The table below lists distance to the site's neighbours and substitution energy for 6 germanium-doped crystals that contain phosphorus, calculated with MACE-MPA-0 in MACE 0.3.16.

```
crystal    crystal structure                             defect  mean distance to neighbours (Å)  substitution energy (eV)
B2PN                     R3m         Ge-doped, cell of 28 atoms                             2.00                      2.20
P                          –  Ge-doped, sheet, cell of 32 atoms                             2.42                      0.32
In2SbP                   R3m         Ge-doped, cell of 28 atoms                             2.71                      1.00
Al6SbAs4P                 Cm         Ge-doped, cell of 24 atoms                             2.55                      1.02
Cu4SnP10                 R3m         Ge-doped, cell of 30 atoms                             2.39                      0.47
Al2AsP                 P-4m2         Ge-doped, cell of 32 atoms                             2.44                      1.28
```

Of all entries, Ge-doped B2PN shows the highest substitution energy and Ge-doped P the lowest: 2.20 eV against 0.32 eV. Knowing substitution energy gives no clear indication of distance to the site's neighbours for these crystals.

The defects carry no charge. Atoms removed or added are exchanged with the pure elements.